Calculated minimum direct gap and mean nearest-neighbour distance of sheets that contain arsenic

This table holds calculated minimum direct gap and mean nearest-neighbour distance for 9 sheets that contain arsenic. I ran the calculations in VASP at the PBEsol level.

```
crystal      minimum direct gap (eV)  mean nearest-neighbour distance (Å)
Bi2As2Te5Se                      1.0                                 2.80
As2Te2Se                         1.1                                 2.79
NbAlAs2Cl2                       0.7                                 2.42
Ga3As2N                          0.3                                 2.01
Bi3AsTe4SeS                      1.0                                 2.86
CdSnAs2S6                        1.5                                 2.30
PbAsSe                           0.9                                 2.55
PtAsF                            2.0                                 2.33
SbAsS3                           1.1                                 2.59
```

In these data the minimum direct gap shows no clear dependence on the mean nearest-neighbour distance. The mean nearest-neighbour distance of Bi3AsTe4SeS, 2.86 Å, is the largest in the table, and that of Ga3As2N, 2.01 Å, is the smallest.